rVV10 calculations in the unnamed plane-wave code give the substitution energy, distance to the site's neighbours and change in volume per atom of the 6 point defects in crystals that contain indium listed here.

```
crystal    crystal structure                      defect  substitution energy (eV)  mean distance to neighbours (Å)  change in volume (%)
Zn2In2S5                 R3m  Se-doped, cell of 36 atoms                      0.51                           2.3787                 0.703
InSe                     R3m  Au-doped, cell of 28 atoms                      1.66                           2.6514                −1.125
Zn3In2Te6               P3m1  Hg-doped, cell of 33 atoms                      0.46                           2.8755                −0.273
ScInTe3               Cmc2_1  Lu-doped, cell of 30 atoms                     −0.16                           3.0573                 0.947
In2Te3                  R-3m  Ca-doped, cell of 35 atoms                     −1.88                           3.1513                 0.511
In3Te4                  R-3m  Bi-doped, cell of 28 atoms                      0.34                           3.1705                 1.194
```

At 3.1705 Å, the distance to the site's neighbours of Bi-doped In3Te4 is the largest in the table. At 2.3787 Å, that of Se-doped Zn2In2S5 is the smallest. The substitution energy mostly falls as the distance to the site's neighbours rises: a larger distance to the site's neighbours tends to mean a lower substitution energy. Au-doped InSe and Se-doped Zn2In2S5 run against this: Au-doped InSe has the larger distance to the site's neighbours (2.6514 Å against 2.3787 Å), yet its substitution energy is higher (1.66 eV against 0.51 eV). Similar distance to the site's neighbours does not mean similar substitution energy: Ca-doped In2Te3 and Bi-doped In3Te4 have 3.1513 Å and 3.1705 Å, but −1.88 eV and 0.34 eV. Only neutral defects are considered, and atoms added or removed are exchanged with the pure elements.